# Crystals of space group I4/mcm that contain tellurium: lattice parameter a, maximum zone-centre phonon frequency without LO shift and formation energy

Using UPET with PET-OMAD-S, we obtained the lattice parameter a, maximum zone-centre phonon frequency without LO shift and formation energy of 7 crystals of space group I4/mcm that contain tellurium, listed in the table below. The mean atomic mass listed here is derived from the formula rather than calculated.

```
crystal	mean atomic mass (u)	a (Å)	max. phonon at Γ, no LO shift (cm⁻¹)	formation energy (eV/atom)
AlInTe2	99.25	8.3356	325	-0.35
GaInTe2	109.94	8.2516	212	-0.27
ZnGeTe2	98.30	7.5452	191	0.12
KInTe2	102.28	8.5586	183	-0.68
InTe	121.21	8.3257	182	-0.26
K4PbTe3	93.30	9.1717	168	-0.77
ZnSnTe2	109.82	7.4868	128	0.06
```

K4PbTe3 reaches the largest lattice parameter a in the table (9.1717 Å), while ZnSnTe2 has the smallest (7.4868 Å). The formation energy and the lattice parameter a tend to move in opposite directions. Where the formation energy is higher, the lattice parameter a is mostly smaller. ZnGeTe2 and ZnSnTe2 go against this tendency. ZnGeTe2 has the higher formation energy (0.12 eV/atom against 0.06 eV/atom), yet its lattice parameter a, 7.5452 Å, is larger than that of ZnSnTe2, 7.4868 Å.